**Calculated density and mean nearest-neighbour distance of crystals of space group Aea2**

For 6 crystals of space group Aea2 we tabulate the density and mean nearest-neighbour distance. These are computed results, obtained with MACE-MPA-0 using MACE. The column of mean atomic masses needs no calculation, since it comes straight from the formula.

```json
[
  {"crystal": "AuSn2Sb2", "mean atomic mass (u)": 135.6, "density (g/cm³)": 8.48, "mean nearest-neighbour distance (Å)": 2.91},
  {"crystal": "In2AuSn2", "mean atomic mass (u)": 132.8, "density (g/cm³)": 8.55, "mean nearest-neighbour distance (Å)": 2.89},
  {"crystal": "SrS3", "mean atomic mass (u)": 46.0, "density (g/cm³)": 2.91, "mean nearest-neighbour distance (Å)": 2.32},
  {"crystal": "Si2CN4", "mean atomic mass (u)": 17.7, "density (g/cm³)": 2.16, "mean nearest-neighbour distance (Å)": 1.50},
  {"crystal": "AuBi2Sb2", "mean atomic mass (u)": 171.7, "density (g/cm³)": 9.90, "mean nearest-neighbour distance (Å)": 2.93},
  {"crystal": "In2AuSb2", "mean atomic mass (u)": 134.0, "density (g/cm³)": 8.49, "mean nearest-neighbour distance (Å)": 2.91}
]
```

The mean nearest-neighbour distance ranges from 1.50 Å for Si2CN4 up to 2.93 Å for AuBi2Sb2. As a general trend, a crystal with a larger mean nearest-neighbour distance tends to have a higher mean atomic mass too.